For 8 crystals that contain germanium we ran PBE calculations in CP2K 2026.2. The table shows the resulting Fermi velocity and mean nearest-neighbour distance. The mean atomic mass does not come out of the calculations but follows from the chemical formula.

```
crystal  structure  mean Fermi velocity (×10⁵ m/s)  mean atomic mass (u)  mean nearest-neighbour distance (Å)
Mg2CuGe      F-43m                            9.07                    46                                 2.85
ZrTaGe2       Pmm2                            5.64                   104                                 2.81
GeSn2Pb       Pmm2                            5.91                   129                                 2.80
RuWGe2     Heusler                            3.34                   108                                 2.68
TaGe2Sb        R3m                            3.55                   112                                 2.68
WSiGe         I4mm                            4.71                    95                                 2.65
FeCo2Ge    Heusler                            3.78                    62                                 2.49
WSiGe2       P-4m2                            2.96                    89                                 2.45
```

On the whole, a higher Fermi velocity goes with a larger mean nearest-neighbour distance in this table. Expect some exceptions. Not every pair follows this. For FeCo2Ge the Fermi velocity is 3.78 ×10⁵ m/s and the mean nearest-neighbour distance is 2.49 Å. For RuWGe2 they are 3.34 ×10⁵ m/s and 2.68 Å. So the higher Fermi velocity here comes with the smaller mean nearest-neighbour distance. Mg2CuGe comes out on top in mean nearest-neighbour distance, at 2.85 Å, while WSiGe2 sits at the bottom with 2.45 Å.